**Calculated effective electron mass, effective hole mass and volume per atom of crystals of three elements**

For 8 crystals of three elements, we calculated the effective electron mass, effective hole mass and volume per atom with PBEsol+D3(BJ), using SIESTA, and the results are collected in the table below.

| crystal | structure | electron mass (mₑ) | hole mass (mₑ) | volume per atom (Å³) |
|---|---|---|---|---|
| Ga3AlAs4 | I-42m | 0.06 | 0.14 | 22.49 |
| Zn4Te3Se | P-43m | 0.09 | 0.20 | 26.48 |
| Al5SbAs4 | R3m | 0.31 | 0.27 | 23.87 |
| Al5As2P3 | R3m | 0.31 | 0.30 | 21.17 |
| CdPbTe2 | P3m1 | 0.29 | 0.41 | 38.52 |
| KLaTe2 | R-3m | 0.43 | 0.43 | 35.58 |
| Mg5SeS4 | I-4m2 | 0.24 | 1.00 | 23.06 |
| Si5SnN8 | Pm | 0.64 | 1.61 | 11.15 |

The values of the volume per atom span from 11.15 Å³, found for Si5SnN8, to 38.52 Å³, found for CdPbTe2. No clear connection between the volume per atom and the effective electron mass emerges from these values.